The elastic constant C13 and mean nearest-neighbour distance of crystals of space group I-4

The table below gives the elastic constant C13 and mean nearest-neighbour distance of 12 crystals of space group I-4, calculated with MACE-MPA-0 in MACE. Unlike the other columns, the mean atomic mass needs no calculation, since the formula alone fixes it.

| crystal | mean atomic mass (u) | C13 (GPa) | mean nearest-neighbour distance (Å) |
|---|---|---|---|
| In2CdTe4 | 121.78 | 20.89 | 2.848 |
| In2CdSe4 | 93.99 | 22.14 | 2.651 |
| In2CdS4 | 67.18 | 25.91 | 2.513 |
| Zr2HfSnS8 | 61.34 | 62.30 | 2.504 |
| MgCdSi2P4 | 39.60 | 66.74 | 2.347 |
| YTlGe2N4 | 61.82 | 110.37 | 2.039 |
| LaHf2TaO8 | 67.07 | 95.38 | 2.022 |
| LaScNb2O8 | 41.47 | 79.92 | 1.977 |
| LaScTaNbO8 | 48.81 | 83.18 | 1.973 |
| ZrHfGeSnO8 | 49.09 | 120.28 | 1.947 |
| Zr2HfSiO8 | 43.08 | 125.14 | 1.896 |
| BeSeO4 | 25.33 | 27.16 | 1.643 |

- As a rule, the crystals with a higher elastic constant C13 have a smaller mean nearest-neighbour distance, though the rule is not strict.
- The tendency does not hold everywhere. Take YTlGe2N4 and BeSeO4: YTlGe2N4 has the higher elastic constant C13, 110.37 GPa against 27.16 GPa, but its mean nearest-neighbour distance of 2.039 Å is larger than the 1.643 Å of BeSeO4.
- The mean elastic constant C13 is 22.98 GPa for the 3 crystals that contain indium and 85.61 GPa for all the others.
- Consider In2CdS4 25.91 GPa, In2CdSe4 22.14 GPa, In2CdTe4 20.89 GPa. One element is replaced by the next one down its group each time, and each time the elastic constant C13 goes down.